## Calculated distance to the site's neighbours and maximum gap near the Fermi level of point defects in crystals that contain magnesium

Listed here are 12 point defects in crystals that contain magnesium with their distance to the site's neighbours and maximum gap near the Fermi level, all calculated at the r2SCAN level using VASP.

```
crystal      crystal structure                      defect  mean distance to neighbours (Å)  max. gap near the Fermi level (eV)
Li2Mg2BiAs               P-4m2                    12.5% Sn                           2.8026                                0.81
MgCd2Te2Se                P3m1  Cl-doped, cell of 24 atoms                           2.8247                                0.86
Mg2VBr6                  P-31m                    16.7% Se                           2.5508                                0.93
MgZnCd2S4                   Pm                      25% Cl                           2.6925                                0.96
MgSc2S4                 spinel  Pb-doped, cell of 28 atoms                           2.7683                                0.97
Mg2Zn3O5                    Cm                    16.7% Au                           2.2497                                1.10
MgTiN2                    Pnma   O-doped, cell of 32 atoms                           2.1184                                1.24
Ca3LiMgB3N6               R-3m   C-doped, cell of 28 atoms                           1.4226                                1.51
Mg3Zn5Te8                 Pmm2  Al-doped, cell of 32 atoms                           2.6891                                1.91
Mg2TeSe                 Pmn2_1   S-doped, cell of 32 atoms                           2.4846                                2.69
MgZn3Cl8                    P1   S-doped, cell of 24 atoms                           2.2804                                2.98
MgO                  rock salt                    6.25% Ga                           2.1853                                3.84
```

Crystals with a larger distance to the site's neighbours tend to have a smaller maximum gap near the Fermi level. The tendency does not hold for Al-doped Mg3Zn5Te8 against Mg2Zn3O5 with 16.7% Au: the distance to the site's neighbours is larger for Al-doped Mg3Zn5Te8 (2.6891 Å against 2.2497 Å), whereas its maximum gap near the Fermi level is larger (1.91 eV against 1.10 eV). S-doped Mg2TeSe and O-doped MgTiN2 go against the tendency too. Although the distance to the site's neighbours of S-doped Mg2TeSe (2.4846 Å) is larger than that of O-doped MgTiN2 (2.1184 Å), the maximum gap near the Fermi level of S-doped Mg2TeSe (2.69 eV) is larger than that of O-doped MgTiN2 (1.24 eV).